**Results for crystals that contain sulfur: band gaps**

Below are band gaps for 11 crystals that contain sulfur. These are calculated values, obtained with PBEsol+D3 in GPAW. All structures had first been relaxed using HSE06+D3. Unlike the other columns, the mean atomic mass follows directly from the formula.

\begin{tabular}{lrrr}
\hline
crystal & structure & mean atomic mass (u) & band gap (eV) \\
\hline
HgS & Pnma & 116 & 1.60 \\
Bi2S2O & P4/nmm & 100 & 0.86 \\
Mg2In2Te2S3 & P-3m1 & 70 & 1.30 \\
Ga8Se5S3 & P3m1 & 66 & 1.01 \\
Mg2Ga2Te2S3 & P-3m1 & 60 & 1.41 \\
GaS & R-3m & 51 & 1.57 \\
Mg2Al2Te2S3 & P-3m1 & 50 & 2.35 \\
CS2 & Pnma & 25 & 3.31 \\
CS2 & Pbcn & 25 & 3.20 \\
CS2 & Cmce & 25 & 3.41 \\
H4CSN2 & Pmc2\_1 & 10 & 3.33 \\
\hline
\end{tabular}

A larger band gap tends to go with a lower mean atomic mass. This is a tendency, not a strict rule. HgS and Ga8Se5S3 go against this tendency. HgS has the larger band gap of the two (1.60 eV against 1.01 eV). Yet its mean atomic mass is higher: 116 u against 66 u. The band gap ranges from 0.86 eV for Bi2S2O to 3.41 eV for CS2 (Cmce). Averaged over the 4 crystals that contain carbon, the band gap is 3.31 eV. Over the remaining crystals it is 1.44 eV. HgS and GaS have nearly the same band gap, 1.60 eV and 1.57 eV. Their mean atomic masses differ clearly: 116 u against 51 u.